### Table of net spin moment per atom, surface energy and work function for films with (10-10) faces

Calculations with PBEsol in Quantum ESPRESSO 7.5 gave the net spin moment per atom, surface energy and work function of 7 films with (10-10) faces, which the table reports.

```
crystal         crystal structure    film  net moment per atom (μB)  surface energy (J/m²)  work function (eV)
CrFe2(10-10)                P-3m1   6.9 Å                     1.355                   3.34               4.602
FeNi(10-10)                  R-3m   4.3 Å                     1.784                   2.63               4.715
CoRh(10-10)             NiAs type   9.0 Å                     1.216                   2.44               5.010
Ni(10-10)                     hcp   8.5 Å                     0.679                   2.37               5.103
NiPd(10-10)                  R-3m   6.1 Å                     0.568                   2.03               5.041
CrSb(10-10)             NiAs type   3.4 Å                     1.534                   1.15               4.813
MnFeTe2(10-10)              P-3m1  10.6 Å                     1.265                   0.76               4.639
```

Of all entries, Ni(10-10) has the largest work function (5.103 eV) and CrFe2(10-10) the smallest work function (4.602 eV). The work function and the net spin moment per atom tend to move in opposite directions: where the work function is larger, the net spin moment per atom is mostly smaller.

The tendency does not hold for FeNi(10-10) compared with CrFe2(10-10). Although the work function of FeNi(10-10) is larger, at 4.715 eV against 4.602 eV, its net spin moment per atom of 1.784 μB is larger than the 1.355 μB of CrFe2(10-10). The 3 crystals that contain iron have a mean work function of 4.652 eV, the others a mean of 4.992 eV.